To get a feel for how such data can be read, we start from a table of 12 crystals that contain potassium. Their band gap, volume per atom and density were calculated with LDA in VASP. The mean atomic mass is listed only for comparison, since it can be found from the formula without any calculation.

| crystal | band gap (eV) | volume per atom (Å³) | mean atomic mass (u) | density (g/cm³) |
|---|---|---|---|---|
| K4IBrCl2 (P2/c) | 3.93 | 32.0 | 54.3 | 2.82 |
| KBaH3 (cubic perovskite) | 1.57 | 19.0 | 35.9 | 3.14 |
| KNa5S6 (Amm2) | 0.66 | 22.0 | 28.9 | 2.18 |
| KLaSn2O6 (P4/mmm) | 1.76 | 13.1 | 51.1 | 6.51 |
| KCd4P3 (R-3m) | 0.00 | 22.9 | 72.7 | 5.27 |
| KLaTi2O6 (Fm-3m) | 1.74 | 11.4 | 37.0 | 5.36 |
| K2Sn2O3 (R-3m) | 0.78 | 19.9 | 51.9 | 4.34 |
| Rb2KTa3O9 (P3m1) | 2.01 | 12.7 | 59.8 | 7.83 |
| KSbP2 (Fd-3m) | 0.00 | 45.3 | 55.7 | 2.04 |
| KZr2AlO6 (Amm2) | 3.07 | 17.4 | 34.5 | 3.28 |
| K2Se (antifluorite) | 2.07 | 34.7 | 52.4 | 2.51 |
| KTlTeCl6 (P4/nmm) | 2.13 | 25.9 | 64.9 | 4.16 |

As a rule of thumb for this table, a higher density mostly comes with a smaller volume per atom, even if not every pair of crystals follows it. We should not expect the rule to hold for every pair. For KCd4P3 and KBaH3, the density values are 5.27 g/cm³ and 3.14 g/cm³, so KCd4P3 has the higher one, but the volume per atom values are 22.9 Å³ and 19.0 Å³, and the volume per atom of KCd4P3 is larger. The atoms of KCd4P3 take up more room than those of KBaH3, yet KCd4P3 is denser. The explanation lies in the mass: on average an atom of KCd4P3 weighs 72.7 u, while for KBaH3 the figure is 35.9 u, and since density is mean atomic mass over volume per atom, the heavier atoms win. Among the crystals listed, 5 contain oxygen. Their volume per atom averages 14.9 Å³, compared with 28.8 Å³ for the others.